Table of defect formation energy, maximum shift of a host atom and outward shift of the neighbours: point defects in crystals that contain silicon

Below are the defect formation energy, maximum shift of a host atom and outward shift of the neighbours of 15 point defects in crystals that contain silicon, as calculated using PET-OMat-S in UPET 0.3.1.

```
crystal,crystal structure,defect,defect formation energy (eV),max. shift of a host atom (Å),mean outward shift of neighbours (Å)
V3Co2NiSi3,P3m1,"Si vacancy (next to 1 Co and 3 Ni), cell of 35 atoms",3.75,0.1,0.07
CoNi3Si8,Pm-3m,"Si-on-Ni antisite, cell of 24 atoms",3.49,0.1,0.10
Si5Ge2,Cm,"Si vacancy (site 8 of 10), cell of 27 atoms",3.19,0.6,-0.30
MoSiC2,P6_3mc,"C-on-Si antisite, cell of 32 atoms",3.17,0.3,-0.24
Si7Ge5,Cm,"Ge vacancy (site 5 of 5), cell of 35 atoms",2.81,2.1,-0.61
SiGe,Imm2,"Si vacancy, cell of 31 atoms",2.79,0.3,-0.19
SiGe3,P-4m2,"Ge vacancy (next to 4 Ge), cell of 31 atoms",2.52,0.4,-0.32
Si3Ge3N8,R-3m,"Ge-on-Si antisite (4-fold site), cell of 28 atoms",1.95,0.1,0.07
Co3NiSi8,Pmmm,"Si vacancy (next to 2 Co and 2 Ni), cell of 23 atoms",1.78,0.2,-0.14
Li15Si4,I-43d,"Li vacancy (13-fold site), cell of 37 atoms",1.15,0.4,-0.05
TaSiC2,P6_3mc,"C vacancy (next to 1 Si and 3 Ta), cell of 31 atoms",0.75,0.5,0.04
NbNiSi,half-Heusler,"Ni-on-Nb antisite, cell of 24 atoms",0.03,0.1,0.06
Si13Ge,R3m,"Ge-on-Si antisite (site 7 of 13), cell of 42 atoms",-0.01,0.0,0.04
Si7C,Amm2,"Si-on-C antisite, cell of 32 atoms",-0.02,0.3,0.32
ZnSiH6,Imma,"Si vacancy, cell of 31 atoms",-0.37,1.3,-0.28
```

No clear trend links outward shift of the neighbours with defect formation energy across these crystals. For the 3 entries that contain cobalt, the mean defect formation energy is 3.01 eV. The remaining entries have a mean of 1.50 eV. All defects are taken as neutral. Energies refer to exchange of atoms with the pure elements.